Crystals of space group C2 that contain nitrogen: computed lattice parameter c, density and effective hole mass

Collected here are the lattice parameter c, density and effective hole mass of 6 crystals of space group C2 that contain nitrogen, as obtained from PBE calculations in SIESTA. The mean atomic mass in the table is not a result of the calculations but follows from the formula.

```
crystal      mean atomic mass (u)  c (Å)  density (g/cm³)  hole mass (mₑ)
YSc2Al2InN6                  36.0   5.56            5.192             0.4
Al2GaIn2N5                   42.3   7.39            5.436             0.4
ScInN2                       46.9   5.66            6.268             0.7
Al4N3F3                      20.7   5.27            3.413             2.0
Y4N3F3                       45.5   6.04            4.672             2.2
NaLi3H8N4                     6.7   5.02            1.210             3.0
```

Where the density is higher, the mean atomic mass is mostly higher too. Against this trend, YSc2Al2InN6 has a higher density than Y4N3F3 (5.192 g/cm³ and 4.672 g/cm³), but a mean atomic mass that is lower, 36.0 u as opposed to 45.5 u. Although its atoms are heavier, Y4N3F3 is the less dense of the two. The reason is that they take up more room, with a volume per atom of 16.2 Å³ against 11.5 Å³ for YSc2Al2InN6, and density is mean atomic mass divided by volume per atom. The 3 crystals that contain indium have a mean density of 5.632 g/cm³, the others one of 3.098 g/cm³.